## Crystals of space group P3m1 that contain sulfur: shear modulus and elastic constant C44

The table covers 17 crystals of space group P3m1 that contain sulfur. Its columns give the shear modulus and elastic constant C44, computed with PET-OMat-S in UPET 0.3.1. Bear in mind that some of these crystals exist only on paper. Calculations of this kind cannot show which ones can be made.

| crystal | shear modulus (GPa) | C44 (GPa) |
|---|---|---|
| BeHgS2 | 28.93 | 30.45 |
| In2CS | 33.30 | 23.07 |
| Sc2CS | 23.57 | 21.76 |
| Mg5Zn3SeS7 | 21.76 | 18.80 |
| ZnCd2HgS4 | 19.09 | 16.74 |
| Mg4Se3S | 15.77 | 14.79 |
| Mg2Hg4SeS5 | 16.16 | 14.55 |
| Mg2HgSeS2 | 16.73 | 14.42 |
| ZnHg2Te2S | 11.08 | 13.79 |
| Hg8Se3S5 | 15.68 | 13.39 |
| Hg6TeS5 | 14.84 | 13.24 |
| Cd6TeSe4S | 15.29 | 13.07 |
| Mg7CdTe2S6 | 16.07 | 12.95 |
| Cd3HgTe3S | 13.55 | 12.22 |
| Cd2TeS | 13.63 | 11.39 |
| Cu6Te2SeS3 | 11.19 | 11.22 |
| CdCu2HgS4 | 14.93 | 10.41 |

The highest elastic constant C44 belongs to BeHgS2, with 30.45 GPa. The lowest elastic constant C44 belongs to CdCu2HgS4, with 10.41 GPa. Crystals with a higher elastic constant C44 tend to have a higher shear modulus as well. The rule is not strict. ZnHg2Te2S is an exception. Its elastic constant C44 is higher than that of CdCu2HgS4 (13.79 GPa against 10.41 GPa). Yet its shear modulus is lower: 11.08 GPa against 14.93 GPa.